Table of mean nearest-neighbour distances for crystals of space group P4/nmm

Below are the mean nearest-neighbour distances of 14 crystals of space group P4/nmm. The values come from PET-OMat-S calculations done in UPET, not from measurement. Unlike the other columns, the mean atomic mass is simply worked out from the formula.

```
crystal    mean atomic mass (u)  mean nearest-neighbour distance (Å)
NiRu                      79.88                               2.5455
LaCuSO                    62.63                               2.3906
KLaTiO4                   41.41                               2.1293
SrCoAgAs2                 80.85                               2.6238
LaCoAsO                   72.19                               2.3433
NbPdGe                    90.65                               2.6052
HfMnP                     88.13                               2.4799
TiNbC2                    41.20                               2.1580
TaSeN                     91.31                               2.3769
ZrSiTe                    82.30                               2.7922
LiLaVO4                   37.26                               2.0371
TaSiGe                    93.89                               2.7143
ZrSeO                     62.06                               2.4443
VW                       117.39                               2.6586
```

- In most cases, the crystal with the higher mean atomic mass also has the larger mean nearest-neighbour distance.
- Against the tendency, the mean nearest-neighbour distance of TaSeN is smaller than that of NiRu (2.3769 Å against 2.5455 Å), even though TaSeN has the higher mean atomic mass (91.31 u against 79.88 u).
- LaCoAsO and ZrSeO are another exception. LaCoAsO has the higher mean atomic mass (72.19 u against 62.06 u), yet its mean nearest-neighbour distance is smaller than that of ZrSeO (2.3433 Å against 2.4443 Å).
- The mean nearest-neighbour distance ranges from 2.0371 Å for LiLaVO4 to 2.7922 Å for ZrSiTe.